Survey of gap between filled and empty levels and maximum atomic spin moment in point defects in crystals that contain oxygen

Calculations with PBEsol in VASP gave the gap between filled and empty levels and maximum atomic spin moment of the 13 point defects in crystals that contain oxygen shown below.

| crystal | crystal structure | defect | gap between filled and empty levels (eV) | max. spin moment of an atom (μB) |
|---|---|---|---|---|
| VZn2AsO7 | Cm | N-doped, cell of 33 atoms | 0.4 | 0.5 |
| MgMn4O6 | P-1 | Ru-doped, cell of 33 atoms | 0.3 | 4.1 |
| SiGeN2O | Cm | N vacancy (next to 2 Ge and 1 Si), cell of 29 atoms | 0.3 | 0.2 |
| BaSrHf2O6 | Cmmm | 8.33% N | 0.2 | 0.5 |
| CaFeSi2O6 | C2/c | 8.33% N | 0.2 | 3.8 |
| NaLiNb2O6 | R3 | 8.33% F | 0.1 | 0.4 |
| HfO2 | P2_1/c | Cu-doped, cell of 24 atoms | 0.1 | 0.4 |
| TiMnO3 | R3c | Ti vacancy, cell of 39 atoms | 0.0 | 4.2 |
| Mg2SiGeO6 | R3 | Au-doped, cell of 40 atoms | 0.0 | 0.5 |
| NaSbO2 | C2/c | Sb vacancy, cell of 31 atoms | 0.0 | 0.1 |
| AlInO3 | C2/m | In vacancy, cell of 29 atoms | 0.0 | 0.5 |
| YNbGe2O8 | I-4 | Ge vacancy (site 2 of 2), cell of 23 atoms | 0.0 | 0.6 |
| BaSrZrHfO6 | P4/mmm | Sr vacancy (site 1 of 2), cell of 39 atoms | 0.0 | 0.0 |

The largest maximum atomic spin moment in the table belongs to the Ti vacancy in TiMnO3 (4.2 μB), the smallest to the Sr vacancy in BaSrZrHfO6 (0.0 μB). Knowing the maximum atomic spin moment of a crystal in this table says little about its gap between filled and empty levels.